The table holds calculated longitudinal speed of sound, elastic constant C44 and density for 12 crystals that contain cobalt. The method was PET-OMat-S, and the program was UPET.

```
crystal       structure  longitudinal speed of sound (km/s)  C44 (GPa)  density (g/cm³)
TaCo2       cubic Laves                                 5.3        130            13.10
Co3Pt        Cu3Au type                                 4.5        140            12.68
Co4WMo            F-43m                                 5.6        126            11.90
CoRh          NiAs type                                 5.0         83            10.55
Co5Ni4Pt           P3m1                                 5.5         71            10.46
FeCo2Pd           P-6m2                                 4.9         40             9.43
MnCo2Ni2           R-3m                                 5.4         85             8.89
Co3Ni4Ge4          P3m1                                 5.2         37             8.57
Mn4GaCo2Si        P-4m2                                 6.4        137             7.85
TiAlCoNi           P4mm                                 6.1         83             6.27
CoNiMoSi3           R3m                                 6.5         77             6.02
MgCoO2              R3m                                 6.7         36             3.89
```

Of all the crystals, TaCo2 has the highest density. It is 13.10 g/cm³. At the other end stands MgCoO2, with 3.89 g/cm³. Sort the crystals by density. The longitudinal speed of sound then mostly falls. So a higher density tends to mean a lower longitudinal speed of sound. The trend fails for Co4WMo and Co3Ni4Ge4. Their density values are 11.90 g/cm³ and 8.57 g/cm³. Their longitudinal speed of sound values are 5.6 km/s and 5.2 km/s. The longitudinal speed of sound of Co4WMo is higher, although its density is higher.